What follows is a table of band gaps for 8 crystals that contain gallium, computed with PBE in Quantum ESPRESSO 7.5. Structures came from an earlier relaxation with PBEsol. Mean atomic mass in the table comes from the formula, not from the calculations.

```
crystal      structure  mean atomic mass (u)  band gap (eV)
ScAl2GaO6           R3                    26           4.71
Sc2Al2GaN5        Imm2                    28           2.56
Cs4TaGaCl12       R-3m                    67           1.26
GaInP2           I-42d                    62           1.19
Sc4AlGa3N8          Cm                    33           0.81
Ga3InN4         P4/mmm                    48           0.00
GaNi2Sb         Pmn2_1                    77           0.00
Al2Ga2Sb3N       P-4m2                    72           0.00
```

The 3 crystals that contain scandium have a mean band gap of 2.69 eV, the others one of 0.49 eV. There is a tendency for band gap and mean atomic mass to move in opposite directions: where the band gap is larger, the mean atomic mass is usually lower. An exception shows up with Cs4TaGaCl12, whose band gap of 1.26 eV is larger than that of Sc4AlGa3N8 (0.81 eV). Its mean atomic mass, 67 u, is nonetheless higher than the 33 u of Sc4AlGa3N8.